Mean nearest-neighbour distance, density of states near the Fermi level and density for a set of crystals of space group P4mm

Below are mean nearest-neighbour distance, density of states near the Fermi level and density for 14 crystals of space group P4mm. These are calculated values, obtained with PBE in GPAW. Mean atomic mass comes from the chemical formula, not from the calculations. Volumes from PBE are usually slightly larger than measured. The densities are therefore slightly too low.

```
crystal     mean atomic mass (u)  mean nearest-neighbour distance (Å)  DOS within 0.2 eV of the Fermi level (states/eV per atom)  density (g/cm³)
NiPtRu2                    114.0                                 2.63                                                       1.26           13.959
CaZrIn3Sn3                 104.0                                 3.21                                                       0.50            6.879
NiAgRu2                     92.2                                 2.62                                                       1.15           10.861
TiCoCuPt                    91.4                                 2.58                                                       0.44           11.240
Na2Re2AsP                   87.4                                 2.64                                                       0.50            7.687
BaHfFe2Si2                  80.6                                 2.54                                                       0.78            6.517
TiCoCuRu                    67.9                                 2.55                                                       1.10            8.587
Ti2CuRu                     65.1                                 2.60                                                       0.98            7.376
ZrHfCu2Si4                  63.6                                 2.56                                                       0.40            6.813
Co3PtSi4                    60.5                                 2.34                                                       0.80            8.140
TiAlCoAg                    60.4                                 2.58                                                       0.81            6.835
InAg2SbO5                   59.1                                 2.15                                                       0.53            6.558
TiAlNiCu                    49.3                                 2.54                                                       0.80            6.100
NaTiO3                      23.8                                 1.98                                                       0.60            2.892
```

- CaZrIn3Sn3 and NaTiO3 mark the two ends of the mean nearest-neighbour distance range. The value is 3.21 Å for CaZrIn3Sn3 and 1.98 Å for NaTiO3.
- The mean atomic mass and the mean nearest-neighbour distance tend to increase together in this table.
- BaHfFe2Si2 and TiAlCoAg go against this tendency. BaHfFe2Si2 has the higher mean atomic mass of the two (80.6 u against 60.4 u). Yet its mean nearest-neighbour distance is smaller: 2.54 Å against 2.58 Å.